Table of minimum direct gap and electron affinity for films with (10-10) faces

The table below lists the minimum direct gap and electron affinity of 9 films with (10-10) faces, as calculated with r2SCAN in GPAW.

<table>
<tr><th>crystal</th><th>crystal structure</th><th>film</th><th>minimum direct gap (eV)</th><th>electron affinity (eV)</th></tr>
<tr><td>SiGe(10-10)</td><td>P6_3mc</td><td>10.2 Å, H-capped</td><td>0.99</td><td>3.6</td></tr>
<tr><td>BP(10-10)</td><td>wurtzite</td><td>11.0 Å</td><td>1.72</td><td>4.4</td></tr>
<tr><td>InAs(10-10)</td><td>wurtzite</td><td>3.7 Å</td><td>1.72</td><td>3.6</td></tr>
<tr><td>Ge(10-10)</td><td>P6_3/mmc</td><td>3.5 Å, H-capped</td><td>1.94</td><td>3.1</td></tr>
<tr><td>AlP(10-10)</td><td>wurtzite</td><td>16.7 Å</td><td>2.31</td><td>3.7</td></tr>
<tr><td>AlN(10-10)</td><td>P6_3/mmc</td><td>17.2 Å</td><td>2.34</td><td>2.4</td></tr>
<tr><td>MgTe(10-10)</td><td>P6_422</td><td>10.3 Å</td><td>2.42</td><td>3.5</td></tr>
<tr><td>ZnSe(10-10)</td><td>P6_3mc</td><td>3.4 Å</td><td>2.66</td><td>3.3</td></tr>
<tr><td>SiC(10-10)</td><td>P6_3mc</td><td>5.3 Å, H-capped</td><td>3.61</td><td>1.7</td></tr>
</table>

- In general, a larger minimum direct gap goes together with a smaller electron affinity.
- Compare MgTe(10-10) with Ge(10-10). The minimum direct gap is larger for MgTe(10-10) (2.42 eV, against 1.94 eV), while the electron affinity of MgTe(10-10) is larger (3.5 eV, against 3.1 eV).
- The minimum direct gap ranges from 0.99 eV for SiGe(10-10) to 3.61 eV for SiC(10-10).
- The minimum direct gap of AlP(10-10), 2.31 eV, lies close to that of AlN(10-10), 2.34 eV. The electron affinity, however, is 3.7 eV for AlP(10-10) and 2.4 eV for AlN(10-10).